Crystals that contain silicon: computed density and mean nearest-neighbour distance

The density and mean nearest-neighbour distance given below were computed for 13 crystals that contain silicon at the SevenNet-0 level, with SevenNet used for all runs.

| crystal | structure | density (g/cm³) | mean nearest-neighbour distance (Å) |
|---|---|---|---|
| W2Si3Ge | Amm2 | 10.3 | 2.634 |
| Mo2Si3Ge | Amm2 | 6.9 | 2.611 |
| ZnSiSb2 | P3m1 | 4.9 | 2.603 |
| ZrReSi | P-62m | 10.3 | 2.599 |
| TiMoSi2Ge2 | F222 | 6.4 | 2.572 |
| SiGe4Sn3 | R3 | 5.5 | 2.553 |
| LaCo2Si | R-3m | 6.9 | 2.465 |
| Si11Sn | Pmm2 | 2.8 | 2.377 |
| Ag2HgSiSe3O | Cm | 5.9 | 2.189 |
| Si3PbC4 | P3m1 | 5.7 | 1.948 |
| ZrSiPbO6 | P2 | 3.6 | 1.795 |
| SnSiO4 | Pc | 3.2 | 1.741 |
| ZnSi2SnO6 | C2/c | 4.0 | 1.723 |

In terms of mean nearest-neighbour distance, W2Si3Ge comes out on top with 2.634 Å, and ZnSi2SnO6 at the bottom with 1.723 Å. Where a crystal has a larger mean nearest-neighbour distance than another, its density is in most cases higher as well. A counterexample is given by ZnSiSb2 and LaCo2Si. Although ZnSiSb2 has the larger mean nearest-neighbour distance (2.603 Å against 2.465 Å), a lower density is obtained for it (4.9 g/cm³ against 6.9 g/cm³). ZnSiSb2 and ZrReSi have almost the same mean nearest-neighbour distance (2.603 Å and 2.599 Å), but clearly differ in density (4.9 g/cm³ and 10.3 g/cm³).